### Formation energies of crystals that contain platinum

Formation energies, calculated with revTPSS in VASP 6.6.1, for 9 crystals that contain platinum. Values are below. The mean atomic mass column comes from the formula, not from the calculations.

```
crystal     structure  mean atomic mass (u)  formation energy (eV/atom)
HfPtSi   half-Heusler                133.89                       −0.97
TiPtSi   half-Heusler                 90.34                       −0.89
PtSi        NiAs type                111.58                       −0.56
PtSn4            Ccce                133.98                       −0.40
Ga4Pt          I4/mmm                 94.79                       −0.28
InPt7           Fm-3m                185.05                       −0.20
PtSb4            Ccce                136.42                       −0.11
PtPb4            Ccce                204.78                       −0.10
Cr3Pt           Pm-3n                 87.77                        0.04
```

Cr3Pt has the highest formation energy in the table, 0.04 eV/atom. HfPtSi has the lowest, −0.97 eV/atom. Sorting by formation energy says little about mean atomic mass here. 3 crystals contain silicon. Their mean formation energy is −0.81 eV/atom. The others average −0.18 eV/atom.